This entry collects 6 crystals that contain hydrogen. For each one I list the Poisson's ratio, transverse speed of sound and mean nearest-neighbour distance, calculated in CP2K at the optB88-vdW level.

<table>
<tr><th>crystal</th><th>Poisson's ratio</th><th>transverse speed of sound (km/s)</th><th>mean nearest-neighbour distance (Å)</th></tr>
<tr><td>CsRb3H4 (Pm-3m)</td><td>0.203</td><td>1.79</td><td>3.039</td></tr>
<tr><td>Cs3RbH4 (Pm-3m)</td><td>0.206</td><td>1.59</td><td>3.134</td></tr>
<tr><td>YH2 (fluorite)</td><td>0.248</td><td>3.56</td><td>2.238</td></tr>
<tr><td>LaH2 (fluorite)</td><td>0.287</td><td>2.59</td><td>2.447</td></tr>
<tr><td>K2PtH4 (I4/mmm)</td><td>0.289</td><td>1.57</td><td>1.995</td></tr>
<tr><td>Rb2PtH4 (I4/mmm)</td><td>0.295</td><td>1.36</td><td>2.039</td></tr>
</table>

Where the Poisson's ratio is higher, the mean nearest-neighbour distance is usually smaller. The rule is not strict. One exception is Cs3RbH4: its Poisson's ratio is higher than that of CsRb3H4 (0.206 against 0.203), yet its mean nearest-neighbour distance is larger (3.134 Å against 3.039 Å). Of all rows, Rb2PtH4 shows the highest Poisson's ratio, at 0.295. The lowest Poisson's ratio belongs to CsRb3H4, at 0.203.